Here, 9 point defects in crystals that contain germanium are listed with their change in volume per atom and distance to the site's neighbours. Each value was computed with PET-MAD-S 1.6 in UPET.

| crystal | crystal structure | defect | change in volume (%) | mean distance to neighbours (Å) |
|---|---|---|---|---|
| SiGeSn2O8 | Immm | 25% Bi | 3.09 | 2.1349 |
| YNbBe2SiGe | P3m1 | 11.1% Sb | 1.35 | 2.3333 |
| Si3Ge | P3 | As-doped, cell of 36 atoms | -0.03 | 2.4510 |
| SiGe2Sn | Pmn2_1 | Ga-doped, cell of 32 atoms | -1.53 | 2.4635 |
| Si2Ge3Sn5 | Cm | 11.1% Al | 0.16 | 2.5839 |
| SiGeSn2 | P3m1 | P-doped, cell of 32 atoms | 0.17 | 2.6046 |
| Ni8Si7Ge | Cm | 12.5% Ag | 5.02 | 2.6057 |
| Ge7Pb | Pmm2 | Sb-doped, cell of 32 atoms | 1.93 | 2.7719 |
| YGe3 | Cmcm | Hf-doped, cell of 32 atoms | -1.82 | 2.9558 |

Hf-doped YGe3 has a distance to the site's neighbours of 2.9558 Å. This is the largest distance to the site's neighbours in the table. SiGeSn2O8 with 25% Bi has the smallest distance to the site's neighbours, at 2.1349 Å. The distance to the site's neighbours does not show a clear connection to the change in volume per atom here. Si2Ge3Sn5 with 11.1% Al has a distance to the site's neighbours of 2.5839 Å, and Ni8Si7Ge with 12.5% Ag has 2.6057 Å. These are nearly the same. Their values of change in volume per atom, 0.16 % and 5.02 %, are clearly different.